The calculations cover 9 crystals of space group R3m. They were run with PET-MAD-S 1.6+D3(BJ) in UPET 0.3.1. The table collects the resulting densities. The mean atomic mass follows from the formula, not from the calculations.

<table>
<tr><th>crystal</th><th>mean atomic mass (u)</th><th>density (g/cm³)</th></tr>
<tr><td>AlBN2</td><td>16.5</td><td>3.4</td></tr>
<tr><td>MgGaInO4</td><td>39.0</td><td>5.6</td></tr>
<tr><td>BiSbTe2Se</td><td>133.0</td><td>7.0</td></tr>
<tr><td>ZnCdTe2</td><td>108.2</td><td>5.8</td></tr>
<tr><td>GaInTeSe</td><td>97.8</td><td>5.5</td></tr>
<tr><td>Al3In2N5</td><td>38.1</td><td>5.1</td></tr>
<tr><td>Zn3Cd2Te4Se</td><td>101.0</td><td>5.7</td></tr>
<tr><td>MgZnSe2</td><td>61.9</td><td>4.3</td></tr>
<tr><td>CuHClF</td><td>29.8</td><td>2.9</td></tr>
</table>

A higher density usually means a higher mean atomic mass in this table. The link is a tendency, not an exact one. AlBN2 and CuHClF do not fit the tendency. AlBN2 has a higher density (3.4 g/cm³, against 2.9 g/cm³ for CuHClF). Its mean atomic mass is lower all the same (16.5 u, against 29.8 u). Why is CuHClF less dense than AlBN2? Not because its atoms are lighter, since they are not. The cause is space: 16.97 Å³ per atom in CuHClF, 8.10 Å³ in AlBN2. Density divides mean atomic mass by volume per atom. The larger volume wins.